# Sheets that contain indium: mean nearest-neighbour distance and minimum direct gap

The following values of mean nearest-neighbour distance and minimum direct gap were calculated for 7 sheets that contain indium with PBE+D3(BJ), using VASP 6.6.1.

```
crystal                           form  mean nearest-neighbour distance (Å)  minimum direct gap (eV)
In2BrClO2                 single layer                                 2.31                     2.45
YInTe2Cl2                 single layer                                 2.67                     1.82
Ga3InSe4                      2 layers                                 2.49                     1.32
ScInTe2S                  single layer                                 2.76                     1.14
In2SbI                        3 layers                                 2.94                     0.66
InBi2SbTe3Se3                 2 layers                                 2.86                     0.64
InBiTe2Se      turned 180°, Te over Se                                 2.96                     0.57
```

InBiTe2Se shows the largest mean nearest-neighbour distance, 2.96 Å, while In2BrClO2 shows the smallest mean nearest-neighbour distance, 2.31 Å. As a rule, though with exceptions, the crystals with a larger mean nearest-neighbour distance have a smaller minimum direct gap. The tendency does not hold for YInTe2Cl2 and Ga3InSe4. The mean nearest-neighbour distance of YInTe2Cl2 is larger, 2.67 Å against 2.49 Å, but its minimum direct gap, 1.82 eV, is larger than that of Ga3InSe4, 1.32 eV.